# A table of band gap, formation energy and effective hole mass for crystals that contain gallium

Using VASP at the r2SCAN level, the band gap, formation energy and effective hole mass were worked out for 12 crystals that contain gallium, as the table shows.

```
crystal               band gap (eV)  formation energy (eV/atom)  hole mass (mₑ)
Ba3GaPO7 (P6_3mc)               3.7                      -2.841           1.514
Ga4Br7 (R-3m)                   2.4                      -0.861           2.473
AlGaTeS2 (Imm2)                 2.4                      -0.873           1.681
ScGa5N6 (P-4m2)                 2.2                      -0.836           0.684
Al3Ga3As4P2 (P1)                1.8                      -0.571           0.235
AlGaCu2Se2S2 (C2)               1.3                      -0.752           0.521
Al3Ga3Sb2As3P (P31m)            1.2                      -0.434           0.215
Al4GaSb2As3 (I-4m2)             1.0                      -0.443           0.226
Ga3SbN4 (Cm)                    0.6                      -0.138           0.880
Ga3Ru (P4_2/mnm)                0.6                      -0.400           0.296
AlGaIn6Te8 (Amm2)               0.4                      -0.400           0.363
Ga2AgAsSe2 (I-4m2)              0.3                      -0.489           0.133
```

The effective hole mass ranged from 0.133 mₑ for Ga2AgAsSe2 to 2.473 mₑ for Ga4Br7. Crystals with a larger band gap mostly had a larger effective hole mass as well. One exception was Al3Ga3As4P2 compared with Ga3SbN4. Its band gap was larger, at 1.8 eV versus 0.6 eV, but its effective hole mass, at 0.235 mₑ, was smaller than the 0.880 mₑ of Ga3SbN4. For the 4 crystals that contain arsenic, the average effective hole mass was 0.202 mₑ. The remaining crystals averaged 1.052 mₑ.